This table covers 13 crystals that contain scandium and gives elastic constant C12, band gap, shear modulus and volume per atom for each. The values come from PBEsol calculations run in GPAW.

| crystal | C12 (GPa) | band gap (eV) | shear modulus (GPa) | volume per atom (Å³) |
|---|---|---|---|---|
| Rb2KScF6 (Fm-3m) | 14.2 | 6.523 | 8.2 | 18.223 |
| ScSnSe2I (I-4m2) | 37.7 | 0.519 | 12.3 | 32.434 |
| Cs2NaScCl6 (Fm-3m) | 11.6 | 3.953 | 12.9 | 28.176 |
| ScInN2 (P-4m2) | 77.4 | 1.249 | 44.0 | 14.760 |
| ScN (zinc blende) | 134.8 | 2.346 | 44.1 | 14.176 |
| ScSe (rock salt) | 25.3 | 0.000 | 44.1 | 19.592 |
| ScS (NiAs type) | 56.7 | 0.000 | 69.6 | 17.358 |
| Lu2YScO6 (R3) | 111.1 | 4.091 | 73.8 | 14.001 |
| ScNiSb (half-Heusler) | 64.0 | 0.276 | 73.9 | 18.241 |
| ScCo3C (Pm-3m) | 135.5 | 0.000 | 109.4 | 10.713 |
| YScAl2O6 (P4/mmm) | 121.0 | 1.797 | 135.2 | 9.742 |
| YScN2 (P4/mmm) | 94.8 | 0.000 | 142.6 | 12.784 |
| ScAlN2 (P4/mmm) | 67.3 | 0.599 | 179.7 | 9.935 |

Crystals with a higher elastic constant C12 tend to have a smaller volume per atom. Compare ScN with ScAlN2. The elastic constant C12 is 134.8 GPa for ScN and 67.3 GPa for ScAlN2. The volume per atom is 14.176 Å³ and 9.935 Å³. So ScN has the higher elastic constant C12 and yet the larger volume per atom. A further exception: ScSnSe2I has a higher elastic constant C12 than Rb2KScF6 (37.7 GPa vs. 14.2 GPa), but its volume per atom is larger (32.434 Å³ vs. 18.223 Å³). ScCo3C has the highest elastic constant C12 in the table, 135.5 GPa. Cs2NaScCl6 has the lowest elastic constant C12, 11.6 GPa.

A calculation like this says nothing about synthesis. Some of these crystals exist only on paper.